Calculated maximum gap near the Fermi level and maximum atomic spin moment are given below for 7 point defects in crystals that contain oxygen. All values were obtained with AM05 using SIESTA 5.4.2. The crystal structures were relaxed beforehand with r2SCAN.

```
crystal	crystal structure	defect	max. gap near the Fermi level (eV)	max. spin moment of an atom (μB)
Si2N2O	Cmc2_1	Si vacancy, cell of 29 atoms	4.668	0.873
SrSnO3	R-3	Al-doped, cell of 30 atoms	2.816	0.163
BiVO4	I4_1/amd	Si-doped, cell of 36 atoms	2.146	0.893
HfTiO4	P-42_1m	N-doped, cell of 24 atoms	1.759	0.700
SnSiO4	C222_1	Sb-doped, cell of 24 atoms	1.407	0.335
MnAlO3	P-1	Zn-doped, cell of 30 atoms	0.872	3.549
ZnCdO2	P3m1	Cd vacancy, cell of 35 atoms	0.256	0.341
```

The maximum atomic spin moment shows no obvious dependence on the maximum gap near the Fermi level across the table. Of the crystals listed, the Si vacancy in Si2N2O has the largest maximum gap near the Fermi level (4.668 eV) and the Cd vacancy in ZnCdO2 the smallest (0.256 eV).